Crystals that contain tin compared by Poisson's ratio, transverse speed of sound and effective electron mass

Values of Poisson's ratio, transverse speed of sound and effective electron mass were computed with r2SCAN in the unnamed plane-wave code for 6 crystals that contain tin. They are listed below.

```
crystal            structure  Poisson's ratio  transverse speed of sound (km/s)  electron mass (mₑ)
Si4SnC5                 P3m1            0.182                             6.210               0.360
BaSnO3      cubic perovskite            0.234                             3.787               0.193
SiGe2Sn3N8                Cm            0.247                             4.398               0.170
Ge3Sn3N8                Imm2            0.248                             4.215               0.142
Si2GeSn3N8                Cm            0.273                             4.328               0.250
Si3Sn3N8                Imm2            0.283                             4.402               0.262
```

A clear trend of the effective electron mass with the Poisson's ratio is not found for these crystals. The Poisson's ratio is highest for Si3Sn3N8 (0.283) and lowest for Si4SnC5 (0.182).